The mean nearest-neighbour distance and formation energy listed here for 17 crystals that contain lithium are calculated values (PBE, VASP). Mean atomic masses come from the chemical formulas, not from the calculations.

\begin{tabular}{lrrrr}
\hline
crystal & structure & mean atomic mass (u) & mean nearest-neighbour distance (Å) & formation energy (eV/atom) \\
\hline
LiZnF3 & Cmcm & 26 & 2.02 & -2.50 \\
LiAlSn2O6 & Pmm2 & 37 & 1.97 & -1.74 \\
Li2Mg2Pb2O5 & P-3m1 & 51 & 2.23 & -1.71 \\
LiAlS2 & R3m & 25 & 2.24 & -1.15 \\
Li2SO & P6\_3mc & 15 & 2.03 & -1.13 \\
Li6WSiS8 & P-42m & 32 & 2.28 & -0.98 \\
Li2TiCu2S4 & Cm & 35 & 2.32 & -0.97 \\
LiMg2In2Pd3 & P-4m2 & 76 & 2.80 & -0.59 \\
LiAu & CsCl type & 102 & 2.70 & -0.55 \\
LiBiTe2 & R3m & 118 & 2.87 & -0.39 \\
K2LiP & Cmcm & 29 & 2.88 & -0.39 \\
Li4InAuSn2 & R-3m & 72 & 2.79 & -0.38 \\
Li6In5Sn & P3m1 & 61 & 2.95 & -0.24 \\
LiHg3 & P6\_3/mmc & 152 & 3.02 & -0.20 \\
Li3Ag5 & P3m1 & 70 & 2.81 & -0.09 \\
Li4GaNi5 & P4/m & 39 & 2.45 & -0.05 \\
LiZrNbAu & Pmm2 & 97 & 2.69 & -0.04 \\
\hline
\end{tabular}

Crystals with a larger mean nearest-neighbour distance tend to have a higher formation energy. An exception: K2LiP has a larger mean nearest-neighbour distance than LiZrNbAu (2.88 Å against 2.69 Å), yet its formation energy is lower (−0.39 eV/atom against −0.04 eV/atom). Mean formation energy: −1.53 eV/atom for the 3 crystals that contain oxygen, −0.61 eV/atom for the remaining ones.